## Crystals that contain antimony: formation energy and volume per atom

We calculate the formation energy and volume per atom of 12 crystals that contain antimony with PBE, running CP2K, and collect the results in this table. The mean atomic mass does not come from the calculations. It follows directly from the formula.

| crystal | structure | mean atomic mass (u) | formation energy (eV/atom) | volume per atom (Å³) |
|---|---|---|---|---|
| Ba2ZnSb2 | Ibam | 116.71 | -0.90 | 37.29 |
| AlGaIn2Sb4 | Pmm2 | 101.67 | -0.14 | 33.48 |
| AlIn4Sb2As3 | Cm | 95.45 | -0.22 | 31.12 |
| CsSb2Se6 | Fd-3m | 94.47 | -0.15 | 35.71 |
| AlGa3InSb4As | Cm | 91.29 | -0.18 | 30.08 |
| Al2Ga3Sb4As | Cm | 82.51 | -0.20 | 28.92 |
| AlGa2Sb2As | Cm | 80.81 | -0.20 | 28.12 |
| Ga2BSb2As | Imm2 | 78.12 | 0.10 | 23.87 |
| CsSb2S4 | P-1 | 72.10 | -0.51 | 31.26 |
| PbBiSbO6 | P312 | 70.44 | -0.89 | 16.34 |
| TaPbSbO6 | F-43m | 67.32 | -1.82 | 14.23 |
| AlGaSbP | P3m1 | 62.36 | -0.24 | 25.56 |

TaPbSbO6 shows the smallest volume per atom (14.23 Å³), while Ba2ZnSb2 shows the largest (37.29 Å³). Crystals with a higher mean atomic mass mostly have a larger volume per atom as well. Al2Ga3Sb4As and CsSb2S4 run against this tendency: Al2Ga3Sb4As has the higher mean atomic mass (82.51 u against 72.10 u), yet its volume per atom is smaller (28.92 Å³ against 31.26 Å³). A further exception involves PbBiSbO6 and AlGaSbP. PbBiSbO6 has the higher mean atomic mass (70.44 u against 62.36 u), but its volume per atom is smaller (16.34 Å³ against 25.56 Å³).